Calculations with LDA in VASP supply the substitution energy and distance to the site's neighbours of the 9 antimony-doped crystals gathered in the following table.

| crystal | crystal structure | defect | substitution energy (eV) | mean distance to neighbours (Å) |
|---|---|---|---|---|
| PbO2 | Pbcn | Sb-doped, cell of 24 atoms | -2.6 | 2.017 |
| Ba2LiOsO6 | Fm-3m | Sb-doped, cell of 40 atoms | -0.3 | 1.997 |
| Si3Sn | R3m | Sb-doped, cell of 28 atoms | 0.4 | 2.564 |
| Si2Ge | P3m1 | Sb-doped, cell of 36 atoms | 1.1 | 2.564 |
| Sn2SeS3 | P3m1 | Sb-doped, cell of 24 atoms | 1.4 | 2.918 |
| Co3NiSi8 | Pm-3m | Sb-doped, cell of 24 atoms | 1.8 | 2.395 |
| VO2 | P4_2/mnm | Sb-doped, cell of 24 atoms | 3.2 | 1.993 |
| ZnS | R3m | Sb-doped, cell of 24 atoms | 3.2 | 2.506 |
| Si5GeN8 | I-4 | Sb-doped, cell of 28 atoms | 5.6 | 2.092 |

With 2.918 Å, Sb-doped Sn2SeS3 has the largest distance to the site's neighbours in the table, and Sb-doped VO2 has the smallest, at 1.993 Å. Here the substitution energy and the distance to the site's neighbours appear to vary independently of each other. Defect energies refer to neutral defects, with atoms exchanged with the pure elements.